Table of band gap and electron affinity for films with (110) faces

The table lists the band gap and electron affinity of 9 films with (110) faces, calculated with HSE06@PBE in GPAW 26.7.0. Before these calculations, the structures had been relaxed with another method, r2SCAN.

```json
[
  {"crystal": "Na2PtH6(110)", "crystal structure": "Fm-3m", "film": "10.2 Å", "band gap (eV)": 4.665, "electron affinity (eV)": 2.3},
  {"crystal": "KCl(110)", "crystal structure": "rock salt", "film": "11.0 Å", "band gap (eV)": 5.593, "electron affinity (eV)": 1.2},
  {"crystal": "ZnS(110)", "crystal structure": "zinc blende", "film": "15.4 Å", "band gap (eV)": 3.477, "electron affinity (eV)": 3.4},
  {"crystal": "Li4HN(110)", "crystal structure": "I4_1/a", "film": "8.5 Å", "band gap (eV)": 2.884, "electron affinity (eV)": 1.4},
  {"crystal": "ZnTe(110)", "crystal structure": "zinc blende", "film": "13.1 Å", "band gap (eV)": 2.443, "electron affinity (eV)": 3.2},
  {"crystal": "MgSe(110)", "crystal structure": "zinc blende", "film": "6.3 Å", "band gap (eV)": 3.512, "electron affinity (eV)": 3.0},
  {"crystal": "InAgS2(110)", "crystal structure": "I-42d", "film": "4.2 Å", "band gap (eV)": 3.085, "electron affinity (eV)": 3.8},
  {"crystal": "AlAs(110)", "crystal structure": "zinc blende", "film": "10.1 Å", "band gap (eV)": 1.496, "electron affinity (eV)": 4.3},
  {"crystal": "CdSe(110)", "crystal structure": "zinc blende", "film": "4.4 Å", "band gap (eV)": 2.676, "electron affinity (eV)": 3.6}
]
```

Looking at the electron affinity column, the largest value belongs to AlAs(110) (4.3 eV) and the smallest to KCl(110) (1.2 eV). In most cases, a crystal with a larger electron affinity has a smaller band gap. InAgS2(110) goes against this tendency. Its electron affinity is larger than that of ZnTe(110) (3.8 eV against 3.2 eV), yet its band gap, 3.085 eV, is larger than the 2.443 eV of ZnTe(110).